We ran LDA calculations in SIESTA for 12 crystals of three elements, and the table gives their formation energy and mean nearest-neighbour distance. The mean atomic mass needs no calculation, since the formula already fixes it.

\begin{tabular}{lrrr}
\hline
crystal & formation energy (eV/atom) & mean nearest-neighbour distance (Å) & mean atomic mass (u) \\
\hline
ScInO3 (R32) & -2.95 & 2.081 & 41.55 \\
CdSnAs2 (R-3m) & -0.02 & 2.797 & 95.24 \\
Ge3SnSe4 (Cm) & -0.32 & 2.717 & 81.56 \\
WSiO4 (Pnna) & -2.33 & 1.821 & 45.99 \\
BaMg2P2 (P-3m1) & -1.01 & 2.735 & 49.58 \\
AlInSe2 (Cm) & -0.64 & 2.478 & 74.94 \\
AlIn3As4 (Pmm2) & -0.28 & 2.530 & 83.89 \\
GaAuTe2 (P-6m2) & 0.25 & 2.709 & 130.47 \\
MnCoPd2 (C2/m) & 0.15 & 2.591 & 81.68 \\
TiSiGe (Fdd2) & -0.58 & 2.554 & 49.53 \\
Si8GeC7 (P3m1) & -0.12 & 1.912 & 23.84 \\
Sn2Te3Se (P-6m2) & -0.10 & 2.979 & 116.53 \\
\hline
\end{tabular}

Of all entries, Sn2Te3Se has the largest mean nearest-neighbour distance (2.979 Å) and WSiO4 the smallest mean nearest-neighbour distance (1.821 Å). There is a tendency for the mean atomic mass to be higher in crystals whose mean nearest-neighbour distance is larger. Compare BaMg2P2 with AlIn3As4. With 2.735 Å, BaMg2P2 has a larger mean nearest-neighbour distance than AlIn3As4 (2.530 Å), and still its mean atomic mass of 49.58 u is lower than that of AlIn3As4, which is 83.89 u.